The table below lists densities of states near the Fermi level for 11 crystals that contain sulfur, calculated with r2SCAN+SOC in the unnamed code. The structures had been relaxed with PBE+D3(BJ) beforehand. The mean atomic mass is not a calculated result. It follows directly from the formula.

```
crystal          DOS within 0.2 eV of the Fermi level (states/eV per atom)  mean atomic mass (u)
ScNbS4 (P-6m2)                                                        0.60                    44
NbMoS4 (P-6m2)                                                        0.42                    53
TiSeS (P3m1)                                                          0.18                    53
ReMoS4 (Pm)                                                           0.45                    68
TiSnSe3S (Pm)                                                         0.22                    73
ReMoSeS3 (P3m1)                                                       0.41                    76
TaS2 (rutile)                                                         0.49                    82
TaS2 (fluorite)                                                       1.25                    82
TaS2 (P6_3/mmc)                                                       0.69                    82
TaSnSe2S2 (Pm)                                                        0.40                    87
TaSeS (P3m1)                                                          0.49                    97
```

Density of states near the Fermi level ranges from 0.18 states/eV per atom for TiSeS to 1.25 states/eV per atom for TaS2 (fluorite). I see no consistent connection between mean atomic mass and density of states near the Fermi level in these data. The 5 crystals that contain selenium have a mean density of states near the Fermi level of 0.34 states/eV per atom, the rest a mean of 0.65 states/eV per atom.